For 13 crystals of space group R3c, the bulk modulus and mean nearest-neighbour distance were calculated with SevenNet-l3i5 in SevenNet 0.13.0 and are given below.

| crystal | bulk modulus (GPa) | mean nearest-neighbour distance (Å) |
|---|---|---|
| ScInO3 | 160 | 2.0979 |
| AlGaO3 | 211 | 1.9006 |
| TiAlO3 | 209 | 1.9148 |
| YGaO3 | 130 | 2.0233 |
| AlInO3 | 167 | 1.9485 |
| CoNiO3 | 174 | 1.9232 |
| HfMnO3 | 169 | 2.0682 |
| InFeO3 | 164 | 2.0293 |
| YTiO3 | 141 | 2.0661 |
| Au3AsSe3 | 26 | 2.4719 |
| ZnSiO3 | 230 | 1.8414 |
| GdGaO3 | 130 | 2.0345 |
| LiTaO3 | 120 | 1.9601 |

A higher bulk modulus mostly goes with a smaller mean nearest-neighbour distance. HfMnO3 and LiTaO3 do not follow this: HfMnO3 has the higher bulk modulus (169 GPa against 120 GPa), but its mean nearest-neighbour distance is larger (2.0682 Å against 1.9601 Å).

ScInO3 versus YGaO3 is a further counterexample: the bulk modulus is higher for ScInO3 (160 GPa against 130 GPa), whereas the mean nearest-neighbour distance is larger for ScInO3 (2.0979 Å against 2.0233 Å). The mean bulk modulus is 196 GPa for the 3 crystals that contain aluminium and 144 GPa for all others.